## Calculated defect formation energy and maximum shift of a host atom for sulfur vacancies

Calculated values of defect formation energy and maximum shift of a host atom for 16 sulfur vacancies follow. Method: MACE-MPA-0, program: MACE.

```
crystal     crystal structure                                                                               defect  defect formation energy (eV)  max. shift of a host atom (Å)
Cd5HgSe4S2               P3m1                                  S vacancy (next to 1 Cd and 3 Hg), cell of 35 atoms                         1.160                            1.7
MgHgS2                    R3m                                  S vacancy (next to 1 Hg and 3 Mg), cell of 27 atoms                         2.435                            1.3
Cd5Se2S3                  R3m                                            S vacancy (site 1 of 3), cell of 29 atoms                         2.619                            0.7
AlInS3               P6_3/mmc                                            S vacancy (4-fold site), cell of 29 atoms                         1.718                            0.7
Zn2SeS                  P-4m2                   S vacancy, −1% biaxial strain in the (001) plane, cell of 31 atoms                         3.605                            0.7
CuIrGeS4                 Imma                            S vacancy (next to 1 Cu, 1 Ge and 2 Ir), cell of 27 atoms                         2.209                            0.7
ZnS                    P6_3mc  S vacancy (site 2 of 2), −1.5% biaxial strain in the (0001) plane, cell of 31 atoms                         1.908                            0.6
CdS                  wurtzite                                                          S vacancy, cell of 35 atoms                         1.472                            0.5
Zn2BeCd3S6               P3m1                                            S vacancy (site 5 of 6), cell of 35 atoms                         2.272                            0.5
Sn2TeS3                  Ima2                                            S vacancy (site 2 of 2), cell of 23 atoms                         1.093                            0.5
TaS2                        –                                                   S vacancy, sheet, cell of 35 atoms                         2.537                            0.4
Pt3Bi2S2                I2_13                                                          S vacancy, cell of 27 atoms                         2.088                            0.3
NbW2S6                      –                            S vacancy (next to 1 Nb and 2 W), sheet, cell of 26 atoms                         2.806                            0.2
NiS2                     Pa-3                                                          S vacancy, cell of 23 atoms                         0.212                            0.2
WMoS4                       –                            S vacancy (next to 2 Mo and 1 W), sheet, cell of 35 atoms                         2.630                            0.1
ScS                 rock salt                                                          S vacancy, cell of 31 atoms                         3.802                            0.0
```

In this set, defect formation energy shows no clear dependence on maximum shift of a host atom. The S vacancy in ScS has the highest defect formation energy in the table, 3.802 eV, and the S vacancy in NiS2 the lowest, 0.212 eV.

Energies are given for neutral defects, with atoms exchanged with the pure elements.